Values of minimum direct gaps in crystals of space group Pnnm

Calculations with HSE06, run in VASP 6.6.1, provide the minimum direct gaps of the 8 crystals of space group Pnnm below. Before these calculations, a relaxation with r2SCAN fixed the crystal structures. The formula of each crystal fixes its mean atomic mass, so this column is not a calculated result.

```json
[
  {"crystal": "GaS", "mean atomic mass (u)": 51, "minimum direct gap (eV)": 2.94},
  {"crystal": "OsSb2", "mean atomic mass (u)": 145, "minimum direct gap (eV)": 1.40},
  {"crystal": "MgNb2S4", "mean atomic mass (u)": 48, "minimum direct gap (eV)": 1.42},
  {"crystal": "InS", "mean atomic mass (u)": 73, "minimum direct gap (eV)": 2.55},
  {"crystal": "FeS2", "mean atomic mass (u)": 40, "minimum direct gap (eV)": 3.08},
  {"crystal": "GaSe", "mean atomic mass (u)": 74, "minimum direct gap (eV)": 2.33},
  {"crystal": "AlS", "mean atomic mass (u)": 30, "minimum direct gap (eV)": 2.71},
  {"crystal": "FeTe2", "mean atomic mass (u)": 104, "minimum direct gap (eV)": 1.44}
]
```

A larger minimum direct gap generally goes along with a lower mean atomic mass in this table, although the trend is not strict. Compared with MgNb2S4, InS has a larger minimum direct gap (2.55 eV against 1.42 eV) and still a mean atomic mass that is higher (73 u against 48 u).